Below are band gaps of 8 crystals that contain oxygen, calculated with revTPSS using VASP. The crystal structures were relaxed beforehand with PBE. Mean atomic masses come straight from the formulas, not from the calculations.

| crystal | mean atomic mass (u) | band gap (eV) |
|---|---|---|
| LaAuO2 (R-3m) | 92.0 | 2.68 |
| ZrHf2NbO8 (Pmm2) | 55.8 | 0.00 |
| LuNbO4 (P-4m2) | 55.3 | 1.76 |
| Re2MoO9 (Cmmm) | 51.0 | 0.00 |
| RbZr2InO6 (I-42m) | 47.9 | 1.71 |
| TaAlO4 (I4_1/a) | 45.3 | 3.61 |
| NbO2 (rutile) | 41.6 | 0.00 |
| CuCrO2 (R-3m) | 36.9 | 1.25 |

No clear trend links mean atomic mass to band gap in this set.